The following table holds calculated density of states near the Fermi level and mean nearest-neighbour distance for 6 crystals of space group Imm2 that contain ruthenium. We run all calculations with r2SCAN in GPAW.

| crystal | DOS within 0.2 eV of the Fermi level (states/eV per atom) | mean nearest-neighbour distance (Å) |
|---|---|---|
| NiCuRu | 1.390 | 2.532 |
| PtRu3 | 1.062 | 2.655 |
| CoNiRuSi6 | 0.308 | 2.326 |
| KRu2BiO6 | 0.289 | 2.066 |
| SrCaRu2O6 | 0.283 | 2.060 |
| KLaRu2O6 | 0.249 | 2.077 |

The table shows a tendency for density of states near the Fermi level and mean nearest-neighbour distance to rise together. Compare NiCuRu with PtRu3: NiCuRu has the higher density of states near the Fermi level, 1.390 states/eV per atom against 1.062 states/eV per atom, while its mean nearest-neighbour distance of 2.532 Å is smaller than the 2.655 Å of PtRu3. For mean nearest-neighbour distance, the values run between 2.060 Å for SrCaRu2O6 and 2.655 Å for PtRu3.